## Computed lattice parameter a and density in crystals of space group P6_3/mcm that contain silicon

Here I collect 6 crystals of space group P6_3/mcm that contain silicon together with their lattice parameter a and density. All values come from my own PBE calculations in VASP.

| crystal | a (Å) | density (g/cm³) |
|---|---|---|
| Ta5Si3 | 7.525 | 12.7 |
| Mo5Si3 | 7.296 | 8.0 |
| Nb5Si3 | 7.565 | 7.0 |
| Zr5Si3 | 7.999 | 5.8 |
| Zr3Ti2Si3 | 7.805 | 5.4 |
| V5Si3 | 7.115 | 5.3 |

Here lattice parameter a and density do not follow each other in any obvious way. Consider V5Si3 7.115 Å, Nb5Si3 7.565 Å, Ta5Si3 7.525 Å. Each step replaces an element by the next one down the same group, but the lattice parameter a does not follow a single direction. Of the crystals in the table, Zr5Si3 has the largest lattice parameter a (7.999 Å) and V5Si3 the smallest (7.115 Å).